Here are 7 silicon vacancies with their maximum shift of a host atom and outward shift of the neighbours. The values come from PET-OMAD-S calculations run in UPET 0.3.1.

```
crystal   crystal structure                                                               defect  max. shift of a host atom (Å)  mean outward shift of neighbours (Å)
Ru4SiGe3                 R3                                         Si vacancy, cell of 31 atoms                          0.125                                 0.037
Nb5Si3             P6_3/mcm                                         Si vacancy, cell of 31 atoms                          0.141                                −0.007
NbW2Si6                C2/m                  Si vacancy (next to 5 Si and 5 W), cell of 26 atoms                          0.141                                −0.020
Si3Ge                    Pm                           Si vacancy (site 3 of 9), cell of 23 atoms                          0.426                                −0.170
SiGe5Sn2                R3m                                         Si vacancy, cell of 31 atoms                          0.469                                −0.337
Si2GeSn               P-4m2  Si vacancy, +2% biaxial strain in the (001) plane, cell of 31 atoms                          0.523                                −0.329
Si5SnC6                  Cm                           Si vacancy (site 1 of 5), cell of 35 atoms                          0.661                                −0.049
```

Of all the crystals listed, the Si vacancy in Si5SnC6 has the largest maximum shift of a host atom and the Si vacancy in Ru4SiGe3 the smallest maximum shift of a host atom: 0.661 Å and 0.125 Å, respectively. Going up in maximum shift of a host atom, the outward shift of the neighbours mostly goes down: a larger maximum shift of a host atom tends to come with a smaller outward shift of the neighbours. One exception is the Si vacancy in Si5SnC6 compared with the Si vacancy in SiGe5Sn2: the maximum shift of a host atom of the Si vacancy in Si5SnC6 is larger (0.661 Å against 0.469 Å), but its outward shift of the neighbours is larger, at −0.049 Å against −0.337 Å.